Crystals that contain platinum: maximum zone-centre phonon frequency without LO shift, density and volume per atom

We calculate the maximum zone-centre phonon frequency without LO shift, density and volume per atom of 6 crystals that contain platinum with RPBE, running GPAW, and collect the results in this table. The formula alone fixes the mean atomic mass, so this column is not a calculated result.

| crystal | mean atomic mass (u) | max. phonon at Γ, no LO shift (cm⁻¹) | density (g/cm³) | volume per atom (Å³) |
|---|---|---|---|---|
| Al2Pt (antifluorite) | 83 | 281 | 7.7 | 17.9 |
| TiPtGe (half-Heusler) | 105 | 230 | 9.6 | 18.2 |
| NbPtRu2 (Heusler) | 123 | 137 | 13.0 | 15.6 |
| HfPtSi (half-Heusler) | 134 | 248 | 11.5 | 19.3 |
| YPtBi (half-Heusler) | 164 | 150 | 10.5 | 26.1 |
| HfPt (CsCl type) | 187 | 97 | 16.4 | 18.9 |

The table's largest volume per atom belongs to YPtBi (26.1 Å³), its smallest to NbPtRu2 (15.6 Å³). The data show a tendency for the mean atomic mass to follow the volume per atom, so crystals with a larger volume per atom mostly show a higher mean atomic mass. Al2Pt breaks the pattern relative to NbPtRu2. Its volume per atom is larger (17.9 Å³ against 15.6 Å³), while its mean atomic mass is lower (83 u against 123 u). Averaged over the 3 crystals that have the half-Heusler structure, the volume per atom comes to 21.2 Å³. The other crystals give a mean of 17.5 Å³.